**Computed maximum atomic spin moments for a set of crystals that contain oxygen**

For 15 crystals that contain oxygen, the maximum atomic spin moments were calculated with optB88-vdW using SIESTA. The results are given in the table below. Structural relaxation had been carried out beforehand with PBE, and those structures were used without change. The values of mean atomic mass were taken from the formulas and were not part of the computed results.

```
crystal     structure  mean atomic mass (u)  max. spin moment of an atom (μB)
MgMnRh4O8       F-43m                 44.21                             4.377
LaAl2FeO6      P4/mmm                 34.47                             3.886
Ca2FeSbO6      P2_1/m                 35.38                             3.717
MnHg2ReO6       Fm-3m                 73.83                             3.679
FeCO3            R-3c                 23.17                             3.590
LiScMn2O4      P4/mmm                 28.22                             3.027
MoO2         P4_2/mnm                 42.65                             1.720
CdNi3Ge4O8         Pm                 44.19                             1.574
Ba2ZrRuO6       Fm-3m                 56.29                             1.334
Sr2TiRuO6        I4/m                 42.02                             1.161
TiVO4            Cmmm                 27.13                             0.938
Y3TiO6             R3                 41.06                             0.782
SrMgVO4          I4mm                 32.41                             0.769
MgCuW2O8           P2                 48.63                             0.585
LaTi2NbO7        Cmcm                 39.96                             0.554
```

In this set of crystals, the mean atomic mass varied without any apparent dependence on the maximum atomic spin moment. For Ca2FeSbO6 and MnHg2ReO6, the maximum atomic spin moment was almost equal, 3.717 μB versus 3.679 μB, while the mean atomic mass was 35.38 u for Ca2FeSbO6 and 73.83 u for MnHg2ReO6.